### Computed values of band gap and surface energy for films that contain tellurium

Calculated values of band gap and surface energy are given below for 13 films that contain tellurium. All were obtained with PBEsol using VASP 6.6.1.

| crystal | crystal structure | film | band gap (eV) | surface energy (J/m²) |
|---|---|---|---|---|
| Zn3TeSeS(11-20) | P3m1 | 4.0 Å | 2.567 | 0.270 |
| HgTe(100) | zinc blende | 4.6 Å | 1.295 | 0.146 |
| GeSn4Te2S3(010) | R3m | 4.2 Å | 1.108 | 0.208 |
| TeO2(001) | P4_12_12 | 5.6 Å | 1.051 | 0.965 |
| GePb4Te4Se(11-20) | R3m | 8.8 Å | 0.755 | 0.298 |
| PbTe(110) | rock salt | 18.2 Å | 0.638 | 0.366 |
| SnPb4TeSe4(11-20) | R3m | 6.5 Å | 0.406 | 0.488 |
| CrCdTeS(11-20) | P3m1 | 7.6 Å | 0.209 | 0.346 |
| CuTe2I(100) | P2_1/c | 7.9 Å | 0.000 | 0.572 |
| PtTeSe(10-10) | P-3m1 | 17.0 Å | 0.000 | 0.762 |
| LaTe(110) | rock salt | 9.0 Å | 0.000 | 0.815 |
| RhTe2(10-10) | CdI2 type | 6.8 Å | 0.000 | 0.712 |
| Sn4PbTe4Se(100) | I4/mmm | 6.6 Å | 0.000 | 0.493 |

The surface energy ranges from 0.146 J/m² for HgTe(100) to 0.965 J/m² for TeO2(001). The surface energy is mostly lower where the band gap is larger. Against this trend, the surface energy of TeO2(001) (0.965 J/m²) is higher than that of Sn4PbTe4Se(100) (0.493 J/m²), even though the band gap of TeO2(001) (1.051 eV) is larger than that of Sn4PbTe4Se(100) (0.000 eV). For the 3 crystals that contain sulfur, the surface energy averages 0.275 J/m², whereas the remaining crystals average 0.562 J/m².